### Point defects in crystals that contain niobium and their outward shift of the neighbours, defect formation energy and maximum shift of a host atom

Listed here are 15 point defects in crystals that contain niobium together with their outward shift of the neighbours, defect formation energy and maximum shift of a host atom, each value having been calculated at the r2SCAN level in the unnamed plane-wave code.

| crystal | crystal structure | defect | mean outward shift of neighbours (Å) | defect formation energy (eV) | max. shift of a host atom (Å) |
|---|---|---|---|---|---|
| Nb3CN2 | P-6m2 | Nb vacancy (next to 3 C and 3 N), cell of 23 atoms | 0.12 | 4.2 | 0.138 |
| NbN | WC type | Nb vacancy, cell of 53 atoms | 0.11 | 3.8 | 0.116 |
| TaNb3Sb4 | Pmm2 | Sb-on-Ta antisite, cell of 32 atoms | 0.10 | 2.7 | 0.191 |
| NaLiTaNbO6 | R3 | Li vacancy, cell of 39 atoms | 0.09 | 5.9 | 0.136 |
| NbVN2 | Pmm2 | Nb-on-V antisite, cell of 32 atoms | 0.04 | 0.0 | 0.042 |
| Nb2CrWN2 | P4mm | Nb-on-W antisite, cell of 24 atoms | 0.03 | -0.2 | 0.026 |
| Ta5NbN6 | Pm | Nb-on-Ta antisite (site 3 of 5), cell of 24 atoms | 0.01 | 0.0 | 0.016 |
| TiNbAl12W2 | I4/mmm | Nb-on-W antisite, cell of 32 atoms | 0.01 | -1.4 | 0.015 |
| TaNbAl6 | Cmmm | Nb-on-Ta antisite, cell of 32 atoms | 0.00 | -0.5 | 0.004 |
| MgNb2S4 | Pnnm | Nb-on-Mg antisite, cell of 28 atoms | -0.02 | 1.8 | 0.051 |
| Nb3Sn | Pm-3n | Sn vacancy, cell of 31 atoms | -0.03 | 4.7 | 0.030 |
| TaNbVN3 | P-6 | V-on-Ta antisite, cell of 36 atoms | -0.04 | 0.5 | 0.049 |
| Lu4NbAlO10 | Cc | O vacancy (site 4 of 10), cell of 31 atoms | -0.14 | 6.5 | 0.230 |
| Ta7Nb9 | Pm-3m | Ta vacancy (site 3 of 3), cell of 31 atoms | -0.17 | 2.4 | 0.174 |
| HfNbW2O8 | P2/m | O vacancy (next to 2 Nb and 1 W), cell of 23 atoms | -0.36 | 5.6 | 0.533 |

Knowing the maximum shift of a host atom of a crystal in the table gives little indication of its outward shift of the neighbours. Of all the entries, the Nb vacancy in Nb3CN2 shows the largest outward shift of the neighbours (0.12 Å) and the O vacancy in HfNbW2O8 the smallest (-0.36 Å).

The defects are neutral, and their energies refer to atoms exchanged with the pure elements.